**A table of computed maximum zone-centre phonon frequency without LO shift, volume per atom and minimum optical phonon frequency for crystals that contain tungsten**

We report the maximum zone-centre phonon frequency without LO shift, volume per atom and minimum optical phonon frequency of 15 crystals that contain tungsten. All values were computed with PET-MAD-S 1.6 in UPET.

| crystal | structure | max. phonon at Γ, no LO shift (cm⁻¹) | volume per atom (Å³) | min. optical phonon at Γ (cm⁻¹) |
|---|---|---|---|---|
| RuWN2 | P3m1 | 669.9 | 10.145 | −96.26 |
| TiWCO | R3m | 688.0 | 10.686 | 126.27 |
| TiWO4 | Pmn2_1 | 713.3 | 10.781 | 117.17 |
| AlW3C2 | P6_3/mmc | 671.8 | 12.357 | 41.48 |
| HfWO5 | Pmma | 975.5 | 12.554 | −255.51 |
| TiVWC | R3m | 680.1 | 13.026 | 102.20 |
| Ta3WC2 | P3m1 | 643.9 | 13.438 | 52.37 |
| WMoSi2Ge2 | Amm2 | 363.8 | 14.144 | 155.39 |
| CaW6O18 | P6/mmm | 940.8 | 14.279 | −160.55 |
| V3WAs4 | P-3m1 | 344.7 | 15.248 | 91.82 |
| WMo3 | Pmma | 225.3 | 15.860 | 93.49 |
| TaW6 | I4/mmm | 198.2 | 16.193 | 72.74 |
| Ta2W2Mo | I4mm | 213.0 | 16.627 | 88.53 |
| Nb2PtW | Amm2 | 222.3 | 16.816 | −67.11 |
| WSe3 | P4/ncc | 342.8 | 28.394 | −43.26 |

Among these crystals, the volume per atom is largest for WSe3 (28.394 Å³). It is smallest for RuWN2 (10.145 Å³). We observe an inverse trend between the volume per atom and the maximum zone-centre phonon frequency without LO shift. Exceptions may occur.

Compare CaW6O18 with RuWN2. The volume per atom is larger for CaW6O18 (14.279 Å³ against 10.145 Å³). The maximum zone-centre phonon frequency without LO shift is higher for CaW6O18 (940.8 cm⁻¹ against 669.9 cm⁻¹). A similar volume per atom does not imply a similar maximum zone-centre phonon frequency without LO shift here. WMoSi2Ge2 and CaW6O18 have volumes per atom of 14.144 Å³ and 14.279 Å³ but maximum zone-centre phonon frequencies without LO shift of 363.8 cm⁻¹ and 940.8 cm⁻¹. Averaged over the 3 crystals that contain titanium, the volume per atom is 11.498 Å³. The other crystals give a mean of 15.505 Å³. Negative entries in the phonon table denote imaginary frequencies. An imaginary frequency indicates that the structure is not stable in this form.